## The surface energy and work function of films with (001) faces from calculations

The table lists the surface energy and work function of 8 films with (001) faces. We calculate all values with PBEsol in GPAW.

```
crystal        crystal structure   film  surface energy (J/m²)  work function (eV)
Hf2TiC3(001)                Immm  4.8 Å                   3.92               3.567
OsSi(001)                  P2_13  7.1 Å                   2.85               4.930
ZrRuP(001)                  Pnma  7.3 Å                   2.63               3.508
TaW3Si8(001)                C2/m  4.0 Å                   2.54               4.458
MoSi(001)                  P2_13  9.7 Å                   2.47               4.177
Al3Rh2Ir(001)               C2/m  6.3 Å                   2.11               4.965
FeGe(001)                  P2_13  6.9 Å                   1.68               4.495
MgMnGe(001)               P4/nmm  6.4 Å                   0.92               3.567
```

The largest work function we find is that of Al3Rh2Ir(001), 4.965 eV, and the smallest work function is that of ZrRuP(001), 3.508 eV. In this table, the surface energy and the work function show no clear relation.